**Films that contain niobium and their calculated surface energy and mean nearest-neighbour distance**

The table below collects the surface energy and mean nearest-neighbour distance of 16 films that contain niobium, all of which were calculated at the SevenNet-0 level with SevenNet.

```
crystal          crystal structure    film  surface energy (J/m²)  mean nearest-neighbour distance (Å)
Nb2Au3(110)                 I4/mmm   6.1 Å                  1.247                                 2.78
NbAl3(100)                  I4/mmm   3.8 Å                  1.768                                 2.76
NbW(010)                      Cmmm  20.5 Å                  2.644                                 2.76
NbW2(100)                     Fmmm   4.8 Å                  3.568                                 2.58
TaNbP2(010)                   Pmm2  11.6 Å                  2.058                                 2.50
TiNbSi4(010)                  Amm2   5.3 Å                  1.733                                 2.49
Nb3S4(0001)                 P6_3/m   5.0 Å                  0.842                                 2.40
Nb2AlC(10-10)             P6_3/mmc  10.8 Å                  2.651                                 2.33
Zr3NbC4(11-20)                R-3m   4.9 Å                  3.103                                 2.25
TaNbC2(10-10)                P-3m1   8.1 Å                  2.086                                 2.21
HfNbC2(110)                 P4/mmm   9.1 Å                  1.673                                 2.19
Nb6C5(110)                    C2/m  13.6 Å                  2.281                                 2.14
TaNb3N4(11-20)               P-6m2   7.4 Å                  1.540                                 2.13
Hf2Ti2NbN5(010)               Imm2   8.8 Å                  1.193                                 2.11
TiNbCN(11-20)                  R3m   7.6 Å                  2.396                                 2.07
NbVC(010)                   P2_1/m   4.5 Å                  2.781                                 2.02
```

Within this table, the surface energy and the mean nearest-neighbour distance show no clear relation to each other.